## Crystals of space group Pm that contain sulfur, calculated formation energy and band gap

For 10 crystals of space group Pm that contain sulfur, formation energy and band gap were calculated with PBEsol using VASP and are tabulated below. The mean atomic mass requires no calculation, only the formula.

```
crystal         formation energy (eV/atom)  band gap (eV)  mean atomic mass (u)
KInH2S2                             -0.453            0.0                    37
Ca4ZrHf3S12                         -1.813            0.5                    59
Zn2SeS                              -0.728            1.5                    60
GeSnS2                              -0.385            0.4                    64
Mg3CdHgSe4S                         -0.896            0.6                    73
Fe2Te3S                             -0.279            0.0                    88
Zn2Cd2Hg2Se3S3                      -0.470            0.1                    91
Cd10Te8SeS                          -0.398            0.3                   113
Pb4SeS3                             -0.533            0.2                   125
Ta2W2Te6SeS                         -0.321            0.0                   134
```

The formation energy is highest for Fe2Te3S (-0.279 eV/atom) and lowest for Ca4ZrHf3S12 (-1.813 eV/atom). On the whole, the formation energy is lower where the band gap is larger. GeSnS2 is an exception: its band gap is larger than that of Zn2Cd2Hg2Se3S3 (0.4 eV against 0.1 eV), yet its formation energy is higher (-0.385 eV/atom against -0.470 eV/atom). For the 3 crystals that contain tellurium, the formation energy averages -0.333 eV/atom. The remaining crystals average -0.754 eV/atom.